### Minimum direct gaps of crystals that contain chlorine

For 9 crystals that contain chlorine, the table gives the minimum direct gaps as calculated in SIESTA at the AM05 level. All structures had been relaxed beforehand with PBEsol. The column for mean atomic mass comes from the formula, not from the calculations.

| crystal | structure | minimum direct gap (eV) | mean atomic mass (u) |
|---|---|---|---|
| Na2ScH4ClO4 | P4/nmm | 4.688 | 16.20 |
| Na2GaH4ClO4 | P4/nmm | 4.279 | 18.27 |
| Na2InH4ClO4 | P4/nmm | 3.501 | 22.02 |
| K3Mo2ClO7 | P6_3/mmc | 3.156 | 35.13 |
| K5Br2Cl3 | R-3m | 4.899 | 46.16 |
| Cs4NaLiSb2Cl12 | I4/mmm | 1.051 | 61.52 |
| Ba10Br4N5Cl | R-3m | 1.198 | 89.92 |
| Ba10P5Br4Cl | R-3m | 1.429 | 94.16 |
| BiSeCl | Pnma | 1.646 | 107.80 |

Of all entries, K5Br2Cl3 has the largest minimum direct gap (4.899 eV) and Cs4NaLiSb2Cl12 the smallest minimum direct gap (1.051 eV). Compared pair by pair, the crystal whose mean atomic mass is higher usually has the smaller minimum direct gap. BiSeCl and Cs4NaLiSb2Cl12 run counter to this tendency. The mean atomic mass of BiSeCl (107.80 u) exceeds that of Cs4NaLiSb2Cl12 (61.52 u), whereas the minimum direct gap of BiSeCl (1.646 eV) is larger than that of Cs4NaLiSb2Cl12 (1.051 eV). Also compare K5Br2Cl3 with Na2GaH4ClO4. Although the mean atomic mass of K5Br2Cl3 is higher (46.16 u versus 18.27 u), its minimum direct gap is larger (4.899 eV versus 4.279 eV). The 3 crystals that contain hydrogen have a mean minimum direct gap of 4.156 eV, the others a mean of 2.230 eV. These results say nothing about whether each crystal can actually be made, and some are known only from calculations.